This report covers 11 crystals of space group R3m. Their Young's modulus and elastic constant C44 were obtained from PET-OMat-S calculations carried out with UPET.

```
crystal	Young's modulus (GPa)	C44 (GPa)
Al2TeC	86.0	18.9
Ga4InSb4As	62.7	22.9
MgZn4Se4S	65.6	21.1
Nb4MoCN4	219.7	133.5
Mn2NiAuBi2	63.1	24.5
Si3Ge2Sn2C3	148.6	52.9
Zr3CN	224.2	61.3
MgZn4Se5	63.2	20.4
Nb3V3Mn2	123.9	60.5
Mg2ZnNiSn2	72.8	27.4
TiWMoC2	301.5	111.8
```

- If you compare two crystals from the table, the one with the higher elastic constant C44 usually also has the higher Young's modulus.
- The tendency does not hold for Mn2NiAuBi2 and Al2TeC. The elastic constant C44 of Mn2NiAuBi2 is higher, 24.5 GPa compared with 18.9 GPa, but its Young's modulus, 63.1 GPa, is lower than that of Al2TeC, 86.0 GPa.
- Among these crystals, Ga4InSb4As has the lowest Young's modulus, 62.7 GPa, while TiWMoC2 has the highest Young's modulus, 301.5 GPa.

Whether a given crystal can be made is outside what these calculations reveal, and a few of those listed exist only on paper.